# Crystals of space group Cm: density and volume per atom

For 15 crystals of space group Cm, the density and volume per atom were calculated with PBE+D3(BJ) using VASP 6.6.1, and the results are collected in the table below. Unlike the other columns, the mean atomic mass is taken from the formula rather than from the calculations. These results do not establish that all the crystals listed can be made, and some of them exist only on paper.

\begin{tabular}{lrrr}
\hline
crystal & density (g/cm³) & mean atomic mass (u) & volume per atom (Å³) \\
\hline
NbSnSe2S2 & 5.34 & 72.3 & 22.48 \\
Hf3TiSe7S & 7.03 & 97.3 & 23.01 \\
ReMoTe2S2 & 8.34 & 100.2 & 19.96 \\
Sb3AsTe5Se & 6.57 & 115.7 & 29.25 \\
TaWSeS3 & 8.09 & 90.0 & 18.47 \\
Pt4Te3Se4S & 9.84 & 125.9 & 21.25 \\
Mo2Se3S & 6.68 & 76.8 & 19.10 \\
Ga3In3Se4S2 & 5.02 & 77.8 & 25.75 \\
Bi3Sb3Te5Se4 & 7.10 & 129.7 & 30.34 \\
In4Te2SeS & 5.43 & 103.2 & 31.54 \\
BiSb3Te3Se2S & 6.55 & 114.7 & 29.09 \\
Ta2ReMoS8 & 7.07 & 75.0 & 17.62 \\
Bi2Sb2Te2Se3S & 6.85 & 118.6 & 28.73 \\
In2Sb2Te3S3 & 5.85 & 95.2 & 27.03 \\
GaBi2SbTe6 & 6.99 & 137.5 & 32.67 \\
\hline
\end{tabular}

Crystals with a higher mean atomic mass tend, on the whole, to have a larger volume per atom as well. An exception is ReMoTe2S2 compared with Ga3In3Se4S2: although the mean atomic mass of ReMoTe2S2 is higher (100.2 u against 77.8 u), its volume per atom is smaller (19.96 Å³ against 25.75 Å³). The 3 crystals that contain molybdenum have a mean volume per atom of 18.89 Å³, against 26.63 Å³ for the rest. Of the crystals listed, GaBi2SbTe6 has the largest volume per atom, at 32.67 Å³, and Ta2ReMoS8 the smallest volume per atom, at 17.62 Å³.